We computed change in volume per atom and distance to the site's neighbours with rev-vdW-DF2 in Quantum ESPRESSO for 12 point defects in crystals that contain bismuth, and the table gives the results.

\begin{tabular}{lrrrr}
\hline
crystal & crystal structure & defect & change in volume (\%) & mean distance to neighbours (Å) \\
\hline
BiIO & P4/nmm & Pb-doped, cell of 24 atoms & 2.080 & 2.516 \\
Bi2TeSe & P3m1 & 5.56\% W & -1.643 & 2.672 \\
InGe2BiSe5 & P3m1 & 12.5\% Sb & 0.784 & 2.732 \\
GeBi3SbTe7 & P3m1 & 14.3\% As & -5.331 & 2.873 \\
Ge2Bi2Te5 & P-3m1 & As-doped, cell of 36 atoms & -1.987 & 2.922 \\
GeBi2Te4 & R-3m & As-doped, cell of 28 atoms & -2.495 & 2.948 \\
BiSe & P-3m1 & Sb-doped, cell of 36 atoms & -0.329 & 2.958 \\
Bi3TeSe2 & P3m1 & 8.33\% Cl & 0.515 & 3.012 \\
SnBiSbSe4 & R3m & Cl-doped, cell of 28 atoms & 0.521 & 3.113 \\
Bi2TeI & R-3m & 25\% Pb, −1.6\% biaxial strain in the (0001) plane & -2.625 & 3.246 \\
GaGe2BiTe5 & P3m1 & 20\% Br & 2.232 & 3.260 \\
GeBi2Te2Se2 & R3m & I-doped, cell of 28 atoms & 1.993 & 3.303 \\
\hline
\end{tabular}

In this table, the distance to the site's neighbours and the change in volume per atom show no clear relation to each other. Looking at the change in volume per atom, GaGe2BiTe5 with 20% Br sits at the top with 2.232 %, while GeBi3SbTe7 with 14.3% As is at the bottom with -5.331 %.